# Results for films that contain silicon: band gap, electron affinity and ionisation energy

The table below lists the band gap, electron affinity and ionisation energy of 11 films that contain silicon, calculated with LDA in GPAW. The crystal structures were relaxed beforehand with PBEsol, a different method from the one used for these calculations.

| crystal | crystal structure | film | band gap (eV) | electron affinity (eV) | ionisation energy (eV) |
|---|---|---|---|---|---|
| SiGeO4(110) | C222_1 | 15.0 Å | 4.130 | 4.418 | 8.55 |
| Si3GeSn2(100) | I-4m2 | 8.3 Å, H-capped | 0.856 | 3.638 | 4.49 |
| ZnSiO3(100) | C2/m | 11.8 Å | 1.400 | 5.359 | 6.76 |
| Sc2Si2O7(110) | C2/m | 15.2 Å | 3.998 | 3.500 | 7.50 |
| Si2GeN4(010) | P2_1/m | 7.4 Å | 0.954 | 4.986 | 5.94 |
| SiO2(10-10) | P3_121 | 10.0 Å | 3.994 | 4.014 | 8.01 |
| SnSiO4(100) | P-42_1m | 6.7 Å | 1.748 | 6.054 | 7.80 |
| ZrSiO4(110) | – | 9 Å, O at the surface | 4.217 | 3.910 | 8.13 |
| TiSiC2(11-20) | P3m1 | 9.7 Å | 0.906 | 3.630 | 4.54 |
| SiGe(110) | zinc blende | 13.8 Å, H-capped | 0.816 | 3.734 | 4.55 |
| SiC(110) | zinc blende | 13.9 Å, H-capped | 1.611 | 3.625 | 5.24 |

Crystals with a larger band gap tend to have a higher ionisation energy as well. Si3GeSn2(100) and SiGe(110) go against this tendency. The band gap is 0.856 eV for Si3GeSn2(100) and 0.816 eV for SiGe(110), so it is larger for Si3GeSn2(100), but the ionisation energy of Si3GeSn2(100) is lower: 4.49 eV compared with 4.55 eV.